## Calculated maximum zone-centre phonon frequency without LO shift, Fermi velocity and lattice parameter a for crystals with the fluorite structure

The table below lists maximum zone-centre phonon frequency without LO shift, Fermi velocity and lattice parameter a for 15 crystals with the fluorite structure. These are calculated values, obtained with r2SCAN using VASP.

| crystal | max. phonon at Γ, no LO shift (cm⁻¹) | mean Fermi velocity (×10⁵ m/s) | a (Å) |
|---|---|---|---|
| ErH2 | 1157.0 | 0.554 | 5.16 |
| TiH2 | 1322.0 | 1.968 | 4.41 |
| VH2 | 1392.6 | 3.584 | 4.19 |
| TiAl2 | 326.1 | 4.608 | 6.19 |
| LaH2 | 962.5 | 5.376 | 5.66 |
| NiAs2 | 166.2 | 5.517 | 5.82 |
| TaH2 | 1306.3 | 5.594 | 4.52 |
| ScH2 | 1225.7 | 5.917 | 4.77 |
| AcH2 | 941.7 | 5.979 | 5.91 |
| YH2 | 1133.1 | 6.754 | 5.20 |
| LuH2 | 1215.1 | 7.696 | 4.99 |
| CoSi2 | 350.6 | 7.912 | 5.31 |
| PtPb2 | 100.0 | 9.179 | 6.76 |
| PtSn2 | 142.4 | 9.351 | 6.48 |
| AuSb2 | 95.5 | 11.246 | 6.83 |

- If you compare maximum zone-centre phonon frequencies without LO shift and lattice parameters a, the crystals with the higher maximum zone-centre phonon frequencies without LO shift mostly have the smaller lattice parameters a.
- An example that does not fit is TiAl2 against NiAs2: 326.1 cm⁻¹ against 166.2 cm⁻¹ in maximum zone-centre phonon frequency without LO shift, but 6.19 Å against 5.82 Å in lattice parameter a, so the lattice parameter a of TiAl2 is larger.
- Going down the group in the series ScH2 4.77 Å, YH2 5.20 Å, LaH2 5.66 Å, the lattice parameter a rises at every step.